# Gallium-doped crystals that contain germanium and their distance to the site's neighbours, change in volume per atom and density of states near the Fermi level

PBEsol calculations performed in the unnamed code provide the distance to the site's neighbours, change in volume per atom and density of states near the Fermi level of the 7 gallium-doped crystals that contain germanium collected here.

| crystal | crystal structure | defect | mean distance to neighbours (Å) | change in volume (%) | DOS within 0.4 eV of the Fermi level (states/eV per atom) |
|---|---|---|---|---|---|
| Si2GeSnC2 | I-4m2 | Ga-doped, cell of 30 atoms | 2.330 | -0.7 | 0.224 |
| Si5Ge5Pb2 | P3m1 | Ga-doped, cell of 36 atoms | 2.346 | -2.1 | 0.102 |
| Ge7Sn | R3m | Ga-doped, cell of 32 atoms | 2.446 | -0.3 | 0.103 |
| SiGe2Sn | Pmn2_1 | Ga-doped, cell of 32 atoms | 2.458 | -1.5 | 0.097 |
| Ni3IrSi3Ge | Pm | Ga-doped, cell of 32 atoms | 2.539 | 0.5 | 0.290 |
| Pd2Ge | P-62m | Ga-doped, cell of 27 atoms | 2.620 | 0.0 | 0.267 |
| VW3Si6Ge2 | C2/m | Ga-doped, cell of 36 atoms | 2.651 | 0.5 | 0.281 |

A larger change in volume per atom is, for most entries, accompanied by a higher density of states near the Fermi level. This does not apply to every pair. Ga-doped Ge7Sn has a larger change in volume per atom than Ga-doped Si2GeSnC2 (-0.3 % and -0.7 %) and nevertheless a lower density of states near the Fermi level (0.103 states/eV per atom and 0.224 states/eV per atom).